Calculations with WC in Quantum ESPRESSO 7.5 provide the electron affinity, band gap and ionisation energy of the 9 films that contain nitrogen gathered in the table below. The geometries on which these values rest were obtained earlier by relaxation with PBEsol.

| crystal | crystal structure | film | electron affinity (eV) | band gap (eV) | ionisation energy (eV) |
|---|---|---|---|---|---|
| ScAlN2(11-20) | P3m1 | 10.0 Å | 2.050 | 2.2 | 4.29 |
| La2Si3N4O3(100) | P-42_1m | 11.7 Å | 2.166 | 1.9 | 4.06 |
| Sc4AlN5(110) | C2/m | 8.8 Å | 2.553 | 0.7 | 3.24 |
| BN(10-10) | wurtzite | 11.0 Å | 2.691 | 3.8 | 6.46 |
| GaAlN2(110) | – | 8 Å, Al at the surface | 3.420 | 1.0 | 4.40 |
| AlN(110) | zinc blende | 4.6 Å | 3.629 | 1.6 | 5.21 |
| SiGeN2O(010) | Cm | 8.9 Å | 4.613 | 2.0 | 6.57 |
| In2PN(11-20) | P3m1 | 9.5 Å | 4.728 | 0.3 | 5.04 |
| GaIn3N4(010) | Cm | 8.6 Å | 4.868 | 0.6 | 5.44 |

Among these crystals the ionisation energy is highest for SiGeN2O(010), at 6.57 eV, and lowest for Sc4AlN5(110), at 3.24 eV. Comparing the electron affinity with the ionisation energy, one finds that the two mostly rise together, a larger electron affinity going with a higher ionisation energy in most of the table. Compare In2PN(11-20) and BN(10-10). Although the electron affinity of In2PN(11-20) is larger (4.728 eV against 2.691 eV), its ionisation energy (5.04 eV) is lower than the 6.46 eV of BN(10-10). Averaged over the 4 crystals that contain aluminium, the ionisation energy comes to 4.29 eV, compared with 5.51 eV for the remainder.